# Calculation record: formation energy and band gap of crystals that contain antimony

For 10 crystals that contain antimony, the formation energy and band gap were calculated with r2SCAN, using GPAW, and are listed below.

```json
[
  {"crystal": "InBSbN (P3m1)", "formation energy (eV/atom)": 0.08, "band gap (eV)": 0.000},
  {"crystal": "In3Ag3BiSb (Pm)", "formation energy (eV/atom)": 0.04, "band gap (eV)": 0.000},
  {"crystal": "Al2SbAs (P4/mmm)", "formation energy (eV/atom)": -0.05, "band gap (eV)": 0.000},
  {"crystal": "Al3Sb2N (P3m1)", "formation energy (eV/atom)": -0.08, "band gap (eV)": 0.000},
  {"crystal": "Pt7Sb (Fm-3m)", "formation energy (eV/atom)": -0.11, "band gap (eV)": 0.000},
  {"crystal": "Al4B4SbAsP6 (Imm2)", "formation energy (eV/atom)": -0.19, "band gap (eV)": 0.248},
  {"crystal": "AlGa6InSb8 (F-43m)", "formation energy (eV/atom)": -0.24, "band gap (eV)": 0.403},
  {"crystal": "Al3GaInSb5 (Cm)", "formation energy (eV/atom)": -0.26, "band gap (eV)": 1.076},
  {"crystal": "Al8Sb3As2P3 (Pm)", "formation energy (eV/atom)": -0.49, "band gap (eV)": 0.991},
  {"crystal": "FeSbO3 (R3m)", "formation energy (eV/atom)": -1.46, "band gap (eV)": 1.821}
]
```

Across the table, the formation energy mostly decreases as the band gap increases. Compared with Al8Sb3As2P3, Al3GaInSb5 has a larger band gap (1.076 eV against 0.991 eV) but a formation energy that is higher (-0.26 eV/atom against -0.49 eV/atom). This pair runs against the tendency.

Calculations of this kind do not show whether all of these crystals can be made. Some exist only on paper.